Calculated outward shift of the neighbours and maximum shift of a host atom for scandium vacancies

Here are 10 scandium vacancies. The columns show outward shift of the neighbours and maximum shift of a host atom. These are calculated values. The method is r2SCAN, and the program is VASP.

```
crystal	crystal structure	defect	mean outward shift of neighbours (Å)	max. shift of a host atom (Å)
ScNi2	cubic Laves	Sc vacancy, cell of 23 atoms	-0.059	0.485
ScIr2	cubic Laves	Sc vacancy, cell of 23 atoms	-0.047	0.327
MgSc7	P-6m2	Sc vacancy (site 2 of 3), cell of 23 atoms	0.014	0.103
Sc3Al2N5	C2/m	Sc vacancy (site 2 of 2), cell of 29 atoms	0.090	0.188
Sc5InN6	P-3m1	Sc vacancy (site 3 of 3), cell of 47 atoms	0.125	0.125
Sc4AlN5	I4/m	Sc vacancy, cell of 29 atoms	0.129	0.208
Sc2CO	R-3m	Sc vacancy, cell of 27 atoms	0.143	0.200
ScCu2IN2	P-6m2	Sc vacancy, cell of 23 atoms	0.171	0.596
YSc4N5	C2/m	Sc vacancy (site 1 of 2), cell of 29 atoms	0.173	0.211
Y2Sc2InN5	R-3m	Sc vacancy, cell of 29 atoms	0.177	0.187
```

The top value of the maximum shift of a host atom belongs to the Sc vacancy in ScCu2IN2: 0.596 Å. The bottom value belongs to the Sc vacancy in MgSc7: 0.103 Å. In this set, the maximum shift of a host atom does not follow the outward shift of the neighbours in any clear way. The Sc vacancy in ScCu2IN2 and the Sc vacancy in YSc4N5 are close in outward shift of the neighbours, with 0.171 Å and 0.173 Å. They differ clearly in maximum shift of a host atom. The values are 0.596 Å and 0.211 Å.